### Calculated band gap and volume per atom of crystals that contain indium

The table lists the band gap and volume per atom of 16 crystals that contain indium, as calculated with HISS in the unnamed plane-wave code.

| crystal | structure | band gap (eV) | volume per atom (Å³) |
|---|---|---|---|
| ScIn3C3 | P6_3/mmc | 1.591 | 15.06 |
| Li2InSbSe4 | I-4m2 | 0.000 | 21.97 |
| GaIn6P7 | R3 | 2.045 | 24.38 |
| LiInSe2 | I4_1/amd | 1.529 | 21.72 |
| LuIn3C3 | P6_3/mmc | 1.525 | 15.61 |
| InCu5 | P-62m | 0.000 | 13.43 |
| YIn3C3 | P6_3/mmc | 1.595 | 15.90 |
| In2BiAs | P-4m2 | 0.000 | 32.44 |
| AlIn6Sb7 | R3 | 1.000 | 33.52 |
| AlGa4InN6 | Cmmm | 2.092 | 9.56 |
| InAg5 | P-62m | 0.000 | 18.27 |
| InAs | zinc blende | 0.805 | 27.87 |
| GaIn6Sb7 | R3 | 0.764 | 33.43 |
| In6BSb7 | R3 | 0.909 | 31.27 |
| InPd5 | P-62m | 0.000 | 15.61 |
| GaIn6As7 | R3 | 0.919 | 27.03 |

The volume per atom and the band gap do not appear to be related in any clear way here. AlIn6Sb7 shows the largest volume per atom of the table and AlGa4InN6 the smallest.